# Films with (010) faces that contain phosphorus and their calculated band gap, ionisation energy and electron affinity

Below are the band gap, ionisation energy and electron affinity of 9 films with (010) faces that contain phosphorus. All values were calculated at the PBE level with SIESTA. The crystal structures had been relaxed with PBEsol before these calculations.

```
crystal           crystal structure    film  band gap (eV)  ionisation energy (eV)  electron affinity (eV)
AlGaIn2As3P(010)                 Cm  10.3 Å           0.94                     5.0                    4.04
AlGaAsP(010)                 Pmc2_1  13.6 Å           1.05                     5.0                    3.96
Al6SbAs3P2(010)                  Cm  12.1 Å           0.71                     4.9                    4.24
Ga2InP3(010)                   Imm2   5.9 Å           0.21                     5.2                    5.00
AlBP2(010)                       Cm   6.6 Å           0.87                     5.1                    4.23
Al2Ga3AsP4(010)                  Cm   3.9 Å           1.95                     5.6                    3.61
AlIn4Sb2P3(010)                 R3m   8.6 Å           1.10                     4.9                    3.77
Al3In2As4P(010)                Imm2   8.2 Å           1.01                     5.0                    4.00
Si2P2S(010)                  Cmc2_1   6.3 Å           0.87                     4.9                    4.04
```

Ga2InP3(010) shows the smallest band gap (0.21 eV), and Al2Ga3AsP4(010) the largest (1.95 eV). On the whole, the electron affinity runs against the band gap: where the band gap is larger, the electron affinity is usually smaller.